For 9 films with (010) faces the calculated surface energy and ionisation energy are given below. The calculations used PBEsol and were run in the unnamed plane-wave code.

| crystal | crystal structure | film | surface energy (J/m²) | ionisation energy (eV) |
|---|---|---|---|---|
| SrSnS2(010) | P2_1/c | 11.7 Å | 0.291 | 3.82 |
| Mg2Zn2CdTe5(010) | Imm2 | 4.4 Å | 0.282 | 5.56 |
| TaGaO4(010) | P2/c | 11.2 Å | 1.360 | 7.55 |
| Lu3InN4(010) | C2/m | 6.7 Å | 2.255 | 3.77 |
| Sc2Ge2Te4Se(010) | Cm | 5.8 Å | 0.213 | 5.01 |
| SiO2(010) | Pna2_1 | 7.0 Å | 2.017 | 7.98 |
| GaIn2AsP2(010) | Cc | 6.2 Å | 0.701 | 5.23 |
| LiTa2AgTe6(010) | C2/m | 7.3 Å | 0.662 | 4.90 |
| Ga2In2BiP3(010) | Cm | 8.2 Å | 0.483 | 4.78 |

Ionisation energy and surface energy do not appear to be connected in any clear way here. With ionisation energies of 3.82 eV and 3.77 eV, SrSnS2(010) and Lu3InN4(010) are close in ionisation energy, yet the surface energy is 0.291 J/m² for SrSnS2(010) and 2.255 J/m² for Lu3InN4(010).

For the 3 entries that contain tellurium, the mean surface energy is 0.386 J/m². The remaining entries give 1.184 J/m². Of all entries, Lu3InN4(010) shows the highest surface energy (2.255 J/m²) and Sc2Ge2Te4Se(010) the lowest (0.213 J/m²).